Below are the distance to the site's neighbours and substitution energy of 11 point defects in crystals that contain nitrogen. All values come from calculations with MACE-MPA-0 in MACE.

```
crystal,crystal structure,defect,mean distance to neighbours (Å),substitution energy (eV)
Sc3Ga2InN6,Cm,"Hg-doped, cell of 48 atoms",2.42,2.1
Hf2TiN3,P2_1/m,"S-doped, cell of 24 atoms",2.41,2.6
Ge3N4,I-43d,"Se-doped, cell of 28 atoms",2.36,2.3
YScIn2N4,Pmmm,"Mg-doped, cell of 32 atoms",2.35,2.1
Ta5NbN6,Pmm2,"O-doped, cell of 24 atoms",2.25,-0.3
Al2PN,P3m1,"Zn-doped, cell of 36 atoms",2.23,1.2
Al2Ga2AsN3,P3m1,"Cd-doped, cell of 32 atoms",2.21,1.3
NbMoN2,P-6m2,"Ti-doped, cell of 36 atoms",2.20,-3.4
Sc3GaN4,R-3m,"Ge-doped, cell of 32 atoms",2.12,1.1
Ti4CN,I-4m2,"O-doped, cell of 30 atoms",2.11,-1.6
Si3Ge3N8,R-3m,"O-doped, cell of 28 atoms",2.02,-1.7
```

The highest substitution energy in the table belongs to S-doped Hf2TiN3 (2.6 eV), the lowest to Ti-doped NbMoN2 (-3.4 eV). Taken over the whole table, a larger distance to the site's neighbours is mostly found together with a higher substitution energy. An exception is Cd-doped Al2Ga2AsN3 against O-doped Ta5NbN6: Cd-doped Al2Ga2AsN3 has the higher substitution energy of the two (1.3 eV against -0.3 eV), yet its distance to the site's neighbours of 2.21 Å is smaller than that of O-doped Ta5NbN6 (2.25 Å). Another exception is O-doped Ti4CN compared with Ti-doped NbMoN2. Although the substitution energy of O-doped Ti4CN is higher (-1.6 eV versus -3.4 eV), its distance to the site's neighbours (2.11 Å) is smaller than that of Ti-doped NbMoN2 (2.20 Å). Averaged over the 3 crystals that contain scandium, the substitution energy comes to 1.8 eV. For the others the mean is 0.0 eV.